The table lists the calculated maximum zone-centre phonon frequency without LO shift and mean nearest-neighbour distance of 12 crystals that contain hafnium, obtained with PBE in CP2K.

| crystal | structure | max. phonon at Γ, no LO shift (cm⁻¹) | mean nearest-neighbour distance (Å) |
|---|---|---|---|
| Hf3Sn | Fm-3m | 150.8 | 3.05 |
| HfSn3O8 | Cmmm | 717.3 | 2.09 |
| BaCaHf2O6 | P4/mmm | 782.0 | 2.22 |
| ZrHfO4 | P-4m2 | 636.8 | 2.07 |
| ZrHf2Nb | Pmm2 | 148.1 | 3.01 |
| Zr2HfCN2 | P3m1 | 591.6 | 2.30 |
| HfPtGe | half-Heusler | 179.4 | 2.67 |
| ZrHfSiC | P4/mmm | 462.3 | 2.52 |
| HfSiC2 | R3m | 762.4 | 1.97 |
| SrHfO3 | R3m | 551.1 | 2.23 |
| ZrHf3Se8 | P-42m | 227.1 | 2.67 |
| HfTiSe4 | Imma | 267.8 | 2.61 |

Where the maximum zone-centre phonon frequency without LO shift is higher, the mean nearest-neighbour distance is mostly smaller. Against this tendency, BaCaHf2O6 has a higher maximum zone-centre phonon frequency without LO shift than ZrHfO4 (782.0 cm⁻¹ and 636.8 cm⁻¹) and still a larger mean nearest-neighbour distance (2.22 Å and 2.07 Å). Of all entries, Hf3Sn has the largest mean nearest-neighbour distance and HfSiC2 the smallest mean nearest-neighbour distance, with 3.05 Å and 1.97 Å.